Each row of the table belongs to one of 14 crystals that contain tin and shows its maximum zone-centre phonon frequency without LO shift and Poisson's ratio, as UPET 0.3.1 calculates them with PET-OMat-S.

```
crystal        structure  max. phonon at Γ, no LO shift (cm⁻¹)  Poisson's ratio
Au5Pd3Sn8          P-3m1                                 178.4            0.402
Hg2SnTe2Se         P-3m1                                 120.7            0.385
Mg3Si2Ge2SnN8         P1                                 920.4            0.263
Si4GeSn2C5            Pm                                 798.2            0.210
MgCdSnS3            P3m1                                 277.2            0.301
SiGe4Sn             P3m1                                 366.1            0.226
Si2GeSnC2           Imm2                                 844.0            0.226
Si11Sn              C222                                 347.8            0.353
TiSnO4              Cmmm                                 734.9            0.288
CuPdSn2            P-3m1                                 210.2            0.387
Al5Au4Sn3          P-42m                                 294.5            0.381
NiPdSn2            P-3m1                                 228.9            0.351
GeSn3C2           P6_3mc                                 530.8            0.296
Ge4Sn3Se7           C2/m                                 161.8            0.228
```

Of all entries, Au5Pd3Sn8 has the highest Poisson's ratio, at 0.402, and Si4GeSn2C5 the lowest Poisson's ratio, at 0.210. As a rule, the maximum zone-centre phonon frequency without LO shift is lower where the Poisson's ratio is higher.

Si11Sn runs against this tendency: its Poisson's ratio is higher than that of Ge4Sn3Se7 (0.353 against 0.228), yet its maximum zone-centre phonon frequency without LO shift is higher (347.8 cm⁻¹ against 161.8 cm⁻¹). If we average over the 6 crystals that contain germanium, we obtain a Poisson's ratio of 0.241. The remaining crystals give 0.356.